The following table gives the lattice parameter a and density for 9 crystals with the zinc-blende structure. Every entry is the result of a GFN1-xTB calculation performed with tblite 0.8.0.

```
crystal   a (Å)  density (g/cm³)
BeSe     5.1437            4.294
GeC      4.6317            5.659
BiTe     7.1418            6.137
SiC      4.4841            2.954
GaAs     5.7750            4.988
CuCl     5.5078            3.936
BP       4.5748            2.899
BAs      4.7095            5.452
BN       3.6118            3.498
```

There is a tendency, though not a strict one, for the lattice parameter a to increase with the density. I note an exception in GeC and CuCl. Although GeC has a higher density (5.659 g/cm³) than CuCl (3.936 g/cm³), its lattice parameter a of 4.6317 Å is smaller than the 5.5078 Å found for CuCl. The highest density in the table belongs to BiTe and the lowest to BP. Stepping down the group in BN 3.498 g/cm³, BP 2.899 g/cm³, BAs 5.452 g/cm³ does not change the density in a uniform direction.